# Calculated surface energy, mean nearest-neighbour distance and band gap of films with (11-20) faces

Listed below are the surface energy, mean nearest-neighbour distance and band gap of 10 films with (11-20) faces, as calculated with PW91 in SIESTA.

```
crystal          crystal structure   film  surface energy (J/m²)  mean nearest-neighbour distance (Å)  band gap (eV)
SiPbC2(11-20)                 P3m1  5.1 Å                  0.838                               1.8744           0.32
Zr2CN(11-20)                  R-3m  9.8 Å                  3.079                               2.2346           0.00
In2PN(11-20)                  P3m1  7.8 Å                  0.423                               2.2519           0.71
CuCl(11-20)               wurtzite  5.7 Å                  0.019                               2.2858           2.19
CoCu(11-20)                WC type  7.4 Å                  2.292                               2.3862           0.00
MgSe(11-20)               wurtzite  8.4 Å                  0.449                               2.5595           2.91
IrRu(11-20)                   R-3m  6.8 Å                  3.109                               2.5974           0.00
Ti(11-20)                   P6/mmm  4.5 Å                  2.024                               2.6529           0.00
CdHgTeSe(11-20)                R3m  4.6 Å                  0.212                               2.6780           1.81
SiGe2Pb3(11-20)               P3m1  9.0 Å                  0.549                               2.7709           0.00
```

Values of the surface energy range from 0.019 J/m² for CuCl(11-20) to 3.109 J/m² for IrRu(11-20). Crystals with a larger band gap tend to have a lower surface energy. One deviation is seen for MgSe(11-20) compared with CdHgTeSe(11-20): the band gap is larger for MgSe(11-20) (2.91 eV) than for CdHgTeSe(11-20) (1.81 eV), whereas the surface energy of MgSe(11-20) (0.449 J/m²) is higher than that of CdHgTeSe(11-20) (0.212 J/m²).